We calculate the Fermi velocity and density of states near the Fermi level of 6 crystals that contain oxygen with r2SCAN, using the unnamed plane-wave code, and collect the values in the table below. Before these calculations, we relax all crystal structures with PBEsol. The formula alone fixes the mean atomic mass, so this column is not a calculated result.

| crystal | structure | mean Fermi velocity (×10⁵ m/s) | DOS within 0.2 eV of the Fermi level (states/eV per atom) | mean atomic mass (u) |
|---|---|---|---|---|
| FeO | rock salt | 3.457 | 0.58 | 36 |
| LiNiSO | P3m1 | 3.029 | 0.53 | 28 |
| GaCuO2 | R3m | 1.827 | 0.34 | 41 |
| GaCuO2 | P3m1 | 1.538 | 0.33 | 41 |
| W2CO | P3m1 | 2.974 | 0.33 | 99 |
| ZrHfCO | R3m | 7.065 | 0.26 | 74 |

- The density of states near the Fermi level ranges from 0.26 states/eV per atom for ZrHfCO to 0.58 states/eV per atom for FeO.
- Ranking the crystals by density of states near the Fermi level and by mean atomic mass gives broadly opposite orders, with a higher density of states near the Fermi level usually meaning a lower mean atomic mass.
- FeO departs from this tendency: its density of states near the Fermi level is higher than that of LiNiSO (0.58 states/eV per atom against 0.53 states/eV per atom), yet its mean atomic mass is higher (36 u against 28 u).